# Worked example: effective hole mass, volume per atom and density of crystals that contain gallium

The table below lists the calculated effective hole mass, volume per atom and density of 18 crystals that contain gallium, obtained with PBE in VASP.

```json
[
  {"crystal": "ScGaSnO5 (P2/m)", "hole mass (mₑ)": 5.33, "volume per atom (Å³)": 12.951, "density (g/cm³)": 5.023},
  {"crystal": "Al3Ga3WO12 (R3)", "hole mass (mₑ)": 2.23, "volume per atom (Å³)": 9.859, "density (g/cm³)": 5.903},
  {"crystal": "YGa2BiO6 (R3)", "hole mass (mₑ)": 1.93, "volume per atom (Å³)": 12.158, "density (g/cm³)": 7.284},
  {"crystal": "Al4GaInN6 (Cm)", "hole mass (mₑ)": 0.75, "volume per atom (Å³)": 11.640, "density (g/cm³)": 4.476},
  {"crystal": "ScAl2Ga3N6 (P3m1)", "hole mass (mₑ)": 0.72, "volume per atom (Å³)": 11.854, "density (g/cm³)": 4.578},
  {"crystal": "ScGaAu2S4 (P-3m1)", "hole mass (mₑ)": 0.65, "volume per atom (Å³)": 22.019, "density (g/cm³)": 6.003},
  {"crystal": "ScAlGaInN4 (Cm)", "hole mass (mₑ)": 0.62, "volume per atom (Å³)": 10.692, "density (g/cm³)": 6.067},
  {"crystal": "Ga3AlN4 (Pc)", "hole mass (mₑ)": 0.49, "volume per atom (Å³)": 11.476, "density (g/cm³)": 5.285},
  {"crystal": "YSc4GaN6 (P2/c)", "hole mass (mₑ)": 0.47, "volume per atom (Å³)": 11.879, "density (g/cm³)": 4.922},
  {"crystal": "Al3GaIn4N8 (Pm)", "hole mass (mₑ)": 0.39, "volume per atom (Å³)": 13.353, "density (g/cm³)": 5.612},
  {"crystal": "Al2GaIn2N5 (R3m)", "hole mass (mₑ)": 0.37, "volume per atom (Å³)": 12.956, "density (g/cm³)": 5.426},
  {"crystal": "Ga2CdSe4 (I-4)", "hole mass (mₑ)": 0.31, "volume per atom (Å³)": 27.015, "density (g/cm³)": 4.986},
  {"crystal": "Al2Ga3BP6 (Cm)", "hole mass (mₑ)": 0.28, "volume per atom (Å³)": 19.072, "density (g/cm³)": 3.336},
  {"crystal": "Ga3InP4 (Pm)", "hole mass (mₑ)": 0.22, "volume per atom (Å³)": 22.186, "density (g/cm³)": 4.190},
  {"crystal": "Al2Ga2SbAs2P (P2)", "hole mass (mₑ)": 0.12, "volume per atom (Å³)": 24.431, "density (g/cm³)": 4.214},
  {"crystal": "AlGa2BAs4 (Pm)", "hole mass (mₑ)": 0.12, "volume per atom (Å³)": 21.024, "density (g/cm³)": 4.709},
  {"crystal": "Al2Ga6As7P (Cm)", "hole mass (mₑ)": 0.11, "volume per atom (Å³)": 23.313, "density (g/cm³)": 4.575},
  {"crystal": "Ga5Sb2AsP2 (P1)", "hole mass (mₑ)": 0.07, "volume per atom (Å³)": 24.719, "density (g/cm³)": 4.897}
]
```

Volume per atom and effective hole mass tend to move in opposite directions here, a larger volume per atom mostly coming with a smaller effective hole mass. Against the tendency, ScGaSnO5 combines a larger volume per atom than ScAlGaInN4 (12.951 Å³ against 10.692 Å³) with an effective hole mass that is larger (5.33 mₑ against 0.62 mₑ).

We find a further exception in YGa2BiO6 and Ga3AlN4. Although YGa2BiO6 has the larger volume per atom of the two, 12.158 Å³ compared with 11.476 Å³, its effective hole mass (1.93 mₑ) is larger than that of Ga3AlN4 (0.49 mₑ). Of all entries, ScGaSnO5 shows the largest effective hole mass (5.33 mₑ), while Ga5Sb2AsP2 shows the smallest (0.07 mₑ).